### Crystals that contain calcium: band gap, transverse speed of sound and elastic constant C44

We calculated band gap, transverse speed of sound and elastic constant C44 for 12 crystals that contain calcium. The runs used LDA in SIESTA. Results are in the table.

| crystal | structure | band gap (eV) | transverse speed of sound (km/s) | C44 (GPa) |
|---|---|---|---|---|
| CaAg2GeO4 | I-42m | 0.347 | 1.363 | 7.7 |
| CaLi2 | cubic Laves | 0.000 | 2.625 | 9.0 |
| CaTe | rock salt | 1.430 | 2.469 | 20.0 |
| Sr2CaMoO6 | Fm-3m | 1.980 | 3.385 | 32.9 |
| CaPd | CsCl type | 0.000 | 1.964 | 35.2 |
| CaNbO3 | cubic perovskite | 0.000 | 3.799 | 36.3 |
| NaCaP | P-62m | 1.243 | 3.897 | 39.5 |
| CaSiGe | R3m | 0.000 | 3.688 | 48.3 |
| CaPbSe2 | R-3m | 1.383 | 2.281 | 49.2 |
| Ba2CaMoO6 | Fm-3m | 2.042 | 3.601 | 62.8 |
| Ca2MgAsN | P4/mmm | 0.000 | 4.328 | 68.1 |
| Ca2MgSbN | P4/mmm | 0.000 | 3.888 | 71.1 |

The elastic constant C44 of Ca2MgSbN is the highest in the set (71.1 GPa). The elastic constant C44 of CaAg2GeO4 is the lowest (7.7 GPa). Crystals with a higher transverse speed of sound mostly have a higher elastic constant C44 as well. The trend fails for CaLi2 and CaPd. Of the two, CaLi2 has the higher transverse speed of sound, at 2.625 km/s against 1.964 km/s. Yet its elastic constant C44 of 9.0 GPa is lower than the 35.2 GPa of CaPd. Compare also Sr2CaMoO6 with CaPbSe2. The transverse speed of sound is higher for Sr2CaMoO6 (3.385 km/s) than for CaPbSe2 (2.281 km/s). The elastic constant C44 does not follow. It is lower for Sr2CaMoO6 (32.9 GPa) than for CaPbSe2 (49.2 GPa). A similar transverse speed of sound does not mean a similar elastic constant C44. NaCaP and Ca2MgSbN show 3.897 km/s and 3.888 km/s, but 39.5 GPa and 71.1 GPa.